## Crystals with the zinc-blende structure that contain sulfur: density, band gap and volume per atom

We report here the density, band gap and volume per atom of 6 crystals with the zinc-blende structure that contain sulfur, as calculated at the PBEsol level in VASP 6.6.1.

\begin{tabular}{lrrr}
\hline
crystal & density (g/cm³) & band gap (eV) & volume per atom (Å³) \\
\hline
MoS & 5.786 & 0.0 & 18.4 \\
BiS & 6.022 & 0.0 & 33.2 \\
CdS & 4.825 & 1.0 & 24.9 \\
ZnS & 4.198 & 2.1 & 19.3 \\
BaS & 3.314 & 2.7 & 42.4 \\
MgS & 2.076 & 3.3 & 22.5 \\
\hline
\end{tabular}

The band gap broadly decreases as the density increases across the table.